Films that contain indium compared by band gap and mean nearest-neighbour distance

Using the unnamed code with PBE, we obtained the band gap and mean nearest-neighbour distance of 12 films that contain indium, listed in the table below.

```
crystal	crystal structure	film	band gap (eV)	mean nearest-neighbour distance (Å)
Ga2InAs3(100)	Imm2	4.1 Å	1.51	2.467
InP(110)	zinc blende	16.9 Å	0.88	2.563
AlInSbAs(11-20)	P3m1	6.5 Å	0.77	2.566
GaIn4Bi5(100)	I-4m2	4.8 Å	0.53	2.884
GaIn3N4(010)	Cm	5.2 Å	0.44	2.022
In3Sb2As(010)	Imm2	6.9 Å	0.43	2.761
InN(10-10)	wurtzite	9.3 Å	0.36	2.117
InAs(110)	zinc blende	19.7 Å	0.27	2.667
In2Ag(101)	I4/mcm	6.6 Å	0.00	2.891
ScInN2(110)	P4/mmm	6.9 Å	0.00	2.247
Al2In2CoAu(11-20)	R-3m	8.4 Å	0.00	2.505
In3Sb(111)	–	9 Å, Sb at the surface	0.00	3.070
```

Across the table, the mean nearest-neighbour distance and the band gap vary without a clear connection. No crystal in the table exceeds the mean nearest-neighbour distance of In3Sb(111), and none falls below that of GaIn3N4(010). Ga2InAs3(100) and Al2In2CoAu(11-20) nearly match in mean nearest-neighbour distance (2.467 Å and 2.505 Å). In band gap they are clearly apart, with 1.51 eV for Ga2InAs3(100) and 0.00 eV for Al2In2CoAu(11-20).